For this report, the volume per atom and formation energy of 13 crystals of space group R-3m were calculated with PET-MAD-S 1.6 using UPET 0.3.1, and the results are collected in the following table.

```
crystal   volume per atom (Å³)  formation energy (eV/atom)
Rb4TeS                  44.832                       -1.21
RbLaS2                  30.652                       -2.24
CsRbH2                  29.294                       -0.23
MgAu4S6                 26.239                       -0.28
SrMgSe2                 25.324                       -1.89
CdPb3S4                 24.975                       -0.71
AgSn2As2                23.816                        0.03
NaAg4Sb2                22.394                       -0.10
Sc2GeSe                 20.870                       -1.42
Cu3AgSe2                17.078                       -0.04
TiPd                    15.503                       -0.36
Ti4C3                   12.692                       -0.68
ZrNb3C4                 11.693                       -0.79
```

The volume per atom ranges from 11.693 Å³ for ZrNb3C4, which has the smallest volume per atom, up to 44.832 Å³ for Rb4TeS, which has the largest volume per atom. For these crystals, the formation energy and the volume per atom vary without any clear connection to each other. The 3 crystals that contain rubidium have a mean volume per atom of 34.926 Å³, compared with 20.058 Å³ for the rest.